We consider here 8 crystals of the NiAs type that contain selenium, whose mean nearest-neighbour distance, density of states near the Fermi level and lattice parameter c were computed with LDA in SIESTA and are listed in the table that follows.

| crystal | mean nearest-neighbour distance (Å) | DOS within 0.2 eV of the Fermi level (states/eV per atom) | c (Å) |
|---|---|---|---|
| SnSe | 2.9960 | 0.2 | 7.49 |
| CdSe | 2.8151 | 0.1 | 6.54 |
| GeSe | 2.8124 | 0.1 | 6.93 |
| HfSe | 2.6944 | 0.3 | 7.39 |
| PdSe | 2.6200 | 0.5 | 5.62 |
| TiSe | 2.5686 | 0.6 | 6.72 |
| FeSe | 2.4534 | 1.1 | 4.88 |
| NiSe | 2.4475 | 0.6 | 5.04 |

A higher density of states near the Fermi level tends to go with a smaller mean nearest-neighbour distance in this table. Compare SnSe with GeSe: the density of states near the Fermi level is higher for SnSe (0.2 states/eV per atom, against 0.1 states/eV per atom), whereas the mean nearest-neighbour distance is larger (2.9960 Å, against 2.8124 Å).